Results for point defects in crystals that contain fluorine: maximum atomic spin moment and gap between filled and empty levels

Below are 10 point defects in crystals that contain fluorine. For each, the maximum atomic spin moment and gap between filled and empty levels were calculated. The calculations used HSE06@PBE in GPAW. Before these calculations, the structures had been relaxed with PBEsol.

```
crystal   crystal structure                                                                 defect  max. spin moment of an atom (μB)  gap between filled and empty levels (eV)
BaPbF6                 R-3m  F vacancy, +1.6% biaxial strain in the (0001) plane, cell of 23 atoms                              0.24                                     1.331
MgCdF4                 Cmmm                         25% O, +1.5% biaxial strain in the (010) plane                              0.52                                     3.215
PH4F                 P6_3mc                              H vacancy (next to 1 F), cell of 35 atoms                              0.34                                     2.546
MgF2                   Pa-3                                              S-doped, cell of 24 atoms                              0.44                                     2.751
BaClF                P4/nmm                                              S-doped, cell of 24 atoms                              0.43                                     1.897
RbKAl2F8               Cmmm                                       F interstitial, cell of 25 atoms                              0.45                                     3.700
CsHClF                 Ima2                                              S-doped, cell of 32 atoms                              0.42                                     2.127
Cs2HF                  R-3m                                            H vacancy, cell of 27 atoms                              0.01                                     1.115
SrF2               fluorite                                             In-doped, cell of 24 atoms                              0.34                                     1.188
CsAs4F13                I-4                              F vacancy (site 4 of 4), cell of 35 atoms                              0.34                                     2.676
```

In most pairs of crystals, the one with the larger maximum atomic spin moment also has the larger gap between filled and empty levels. S-doped BaClF is an exception. Its maximum atomic spin moment is larger than that of the F vacancy in CsAs4F13, 0.43 μB against 0.34 μB. Yet its gap between filled and empty levels is smaller, 1.897 eV against 2.676 eV.